## Reading a table of maximum gap near the Fermi level and change in volume per atom for point defects in crystals that contain carbon

Each row of the table is one of 9 point defects in crystals that contain carbon, and the columns give the maximum gap near the Fermi level and change in volume per atom. These values were obtained by calculation with PBEsol in VASP.

```json
[
  {"crystal": "SiC", "crystal structure": "R3m", "defect": "Sb-doped, cell of 40 atoms", "max. gap near the Fermi level (eV)": 1.8, "change in volume (%)": 2.3},
  {"crystal": "Ti2Si3C5", "crystal structure": "R3m", "defect": "16.7% In", "max. gap near the Fermi level (eV)": 1.1, "change in volume (%)": 1.5},
  {"crystal": "GeSiC2", "crystal structure": "P-4m2", "defect": "B-doped, cell of 32 atoms", "max. gap near the Fermi level (eV)": 1.0, "change in volume (%)": 1.4},
  {"crystal": "ZrSiC2", "crystal structure": "R3m", "defect": "25% Sb", "max. gap near the Fermi level (eV)": 0.3, "change in volume (%)": 0.2},
  {"crystal": "VAlC2", "crystal structure": "R3m", "defect": "Ga-doped, cell of 28 atoms", "max. gap near the Fermi level (eV)": 0.8, "change in volume (%)": 0.2},
  {"crystal": "SnC", "crystal structure": "zinc blende", "defect": "N-doped, cell of 32 atoms", "max. gap near the Fermi level (eV)": 0.5, "change in volume (%)": 0.1},
  {"crystal": "TiSiC2", "crystal structure": "P3m1", "defect": "Al-doped, cell of 36 atoms", "max. gap near the Fermi level (eV)": 1.2, "change in volume (%)": 0.1},
  {"crystal": "C", "crystal structure": "diamond", "defect": "N-doped, +0.5% biaxial strain in the (111) plane, cell of 32 atoms", "max. gap near the Fermi level (eV)": 3.4, "change in volume (%)": 0.1},
  {"crystal": "SiSnC2", "crystal structure": "P-4m2", "defect": "6.25% N", "max. gap near the Fermi level (eV)": 0.8, "change in volume (%)": -0.4}
]
```

The largest change in volume per atom belongs to Sb-doped SiC (2.3 %), the smallest to SiSnC2 with 6.25% N (-0.4 %). If you look for a link between maximum gap near the Fermi level and change in volume per atom here, you will not find a clear one.